## Calculated density of states near the Fermi level and distance to the site's neighbours for point defects in crystals that contain molybdenum

The table below covers 16 point defects in crystals that contain molybdenum. Its columns give the density of states near the Fermi level and distance to the site's neighbours. None of these values was measured. They come from PBEsol calculations in VASP.

| crystal | crystal structure | defect | DOS within 0.4 eV of the Fermi level (states/eV per atom) | mean distance to neighbours (Å) |
|---|---|---|---|---|
| W2MoSi6 | Fmmm | Ge-doped, cell of 27 atoms | 0.13 | 2.6366 |
| W3MoSi8 | Cmmm | Ta-doped, cell of 36 atoms | 0.19 | 2.6249 |
| Re2MoO9 | Cmmm | N-doped, cell of 24 atoms | 0.23 | 1.8567 |
| BaMoO3 | cubic perovskite | 4.17% N | 0.35 | 1.9014 |
| Ta2WMoP4 | Cm | 12.5% As | 0.40 | 2.5338 |
| MoP | WC type | W-doped, +1.2% biaxial strain in the (0001) plane, cell of 36 atoms | 0.41 | 2.4517 |
| WMo3N4 | P-6m2 | 6.25% O | 0.43 | 2.2334 |
| NbMoAs2 | P-3m1 | Ge-doped, cell of 32 atoms | 0.46 | 2.5986 |
| Ti3Ga4Mo3 | Amm2 | 12.5% Si | 0.46 | 2.5557 |
| W3Mo5N8 | P-6m2 | 12.5% S | 0.48 | 2.4611 |
| WMo | Pmmm | 6.25% Zr | 0.51 | 2.7697 |
| AlNiCuMo | P4mm | 12.5% Ag | 0.56 | 2.7045 |
| Mo | bcc | In-doped, cell of 32 atoms | 0.61 | 2.7969 |
| NbMo2 | CdI2 type | 16.7% Sn, +2.4% biaxial strain in the (0001) plane | 0.66 | 2.8347 |
| Nb2W2Mo | Cm | 25% Zr | 0.68 | 2.8207 |
| TiMo2 | Fmmm | 25% Zr | 0.94 | 2.7640 |

Compare the distance to the site's neighbours with the density of states near the Fermi level. On the whole, a larger distance to the site's neighbours comes with a higher density of states near the Fermi level. Ge-doped W2MoSi6 and WMo3N4 with 6.25% O break the pattern. Ge-doped W2MoSi6 has the larger distance to the site's neighbours, at 2.6366 Å against 2.2334 Å. Its density of states near the Fermi level, 0.13 states/eV per atom, is lower than the 0.43 states/eV per atom of WMo3N4 with 6.25% O. The mean distance to the site's neighbours is 2.7513 Å for the 3 crystals that contain niobium. It is 2.4839 Å for all the others. WMo with 6.25% Zr (2.7697 Å) and TiMo2 with 25% Zr (2.7640 Å) are nearly level in the distance to the site's neighbours. In the density of states near the Fermi level they are clearly apart, at 0.51 states/eV per atom and 0.94 states/eV per atom. The largest distance to the site's neighbours belongs to NbMo2 with 16.7% Sn (2.8347 Å). The smallest distance to the site's neighbours belongs to N-doped Re2MoO9 (1.8567 Å).